Density of states near the Fermi level and work function of films with (001) faces

Calculations with PBEsol in CP2K gave the density of states near the Fermi level and work function listed here for 7 films with (001) faces. The crystal structures were relaxed beforehand with r2SCAN.

```
crystal,crystal structure,film,DOS within 0.2 eV of the Fermi level (states/eV per atom),work function (eV)
Cu(001),fcc,14.3 Å,0.3,4.719
NiSi(001),Pmmn,9.4 Å,0.4,4.706
Ta4InTe4Se4(001),F-43m,11.0 Å,0.4,4.689
Ag2Pt3(001),C2/m,4.5 Å,0.9,4.516
Hf2Ta3(001),C2/m,14.5 Å,1.2,3.440
LiTiO2(001),I4_1/amd,8.4 Å,0.2,2.414
Sr2VO4(001),I4/mmm,12.6 Å,0.4,1.839
```

At 4.719 eV, the work function of Cu(001) is the largest in the table. The smallest is that of Sr2VO4(001), at 1.839 eV. No clear connection between the work function and the density of states near the Fermi level appears in these data.